### Sheets that contain tellurium: minimum direct gap and mean nearest-neighbour distance

Here we compare 8 sheets that contain tellurium. For each one the table gives the minimum direct gap and mean nearest-neighbour distance. The values come from PBE calculations in CP2K.

```
crystal,minimum direct gap (eV),mean nearest-neighbour distance (Å)
PbSb2Te4,1.0,3.13
GeBiSbTe4,0.5,3.03
Bi2Sb2Te5Se,1.0,2.98
ScGeSbTe4,0.2,2.92
InSbTeSe2,0.2,2.89
ScInTe3,0.5,2.84
WMoTe2Se2,0.3,2.63
Al4Te2SeS,1.4,2.52
```

The minimum direct gap neither rises nor falls in any clear way with the mean nearest-neighbour distance here. The mean nearest-neighbour distance ranges from 2.52 Å for Al4Te2SeS to 3.13 Å for PbSb2Te4.